# Results for crystals of four elements: elastic constant C44, maximum zone-centre phonon frequency without LO shift and elastic constant C33

Below you will find elastic constant C44, maximum zone-centre phonon frequency without LO shift and elastic constant C33 of 7 crystals of four elements. The numbers come from PET-MAD-S 1.6 calculations run in UPET.

```
crystal      structure  C44 (GPa)  max. phonon at Γ, no LO shift (cm⁻¹)  C33 (GPa)
RbWN2F          P4/mmm       87.9                                 497.0      213.2
NbRuMoC          P-6m2       64.3                                 639.6      483.6
CaScAgN2           R3m       28.6                                 496.5       94.7
Al2In3As2P3        R3m       29.2                                 439.1      130.6
GaTlAg2O4        P-3m1        7.4                                 634.5      341.6
Cs2Rb2PI          R-3m        3.9                                 169.8        9.8
Ti3TaAl2N2        P3m1      136.7                                 596.0      282.9
```

In most cases a higher maximum zone-centre phonon frequency without LO shift goes along with a higher elastic constant C33. CaScAgN2 and Al2In3As2P3 are a case where it does not hold. CaScAgN2 has 496.5 cm⁻¹ for maximum zone-centre phonon frequency without LO shift and Al2In3As2P3 has 439.1 cm⁻¹, yet the elastic constant C33 of CaScAgN2 is lower, at 94.7 GPa against 130.6 GPa. The highest maximum zone-centre phonon frequency without LO shift in the table belongs to NbRuMoC, at 639.6 cm⁻¹, and the lowest to Cs2Rb2PI, at 169.8 cm⁻¹.